A table of mean nearest-neighbour distance and density for crystals that contain palladium

This table gives calculated mean nearest-neighbour distance and density for 10 crystals that contain palladium. The calculations used revPBE and were run in Quantum ESPRESSO 7.5. Unlike the other columns, the mean atomic mass needs no calculation. The formula gives it.

```
crystal     structure  mean nearest-neighbour distance (Å)  mean atomic mass (u)  density (g/cm³)
Li2InPd         F-43m                                2.800                    59              5.8
HfPdSn   half-Heusler                                2.774                   135             10.2
Mg2AlPd         F-43m                                2.819                    46              4.4
ZrPdSn   half-Heusler                                2.780                   105              7.9
PdPt           P4/mmm                                2.805                   151             16.0
AlPd        CsCl type                                2.676                    67              7.5
PdPt           P4/nmm                                2.803                   151             16.0
FePd3      Cu3Au type                                2.769                    94             10.4
Zn2AlPd         F-43m                                2.688                    66              7.3
Li2AlPd         F-43m                                2.665                    37              4.2
```

As a rule, a higher density comes with a higher mean atomic mass here, with some exceptions. FePd3 and HfPdSn run the other way. The density of FePd3, at 10.4 g/cm³, is higher than the 10.2 g/cm³ of HfPdSn, yet the mean atomic mass of FePd3 is lower, at 94 u against 135 u. Crystals that contain aluminium (4 of them) average 5.8 g/cm³ in density, against 11.1 g/cm³ for the remainder.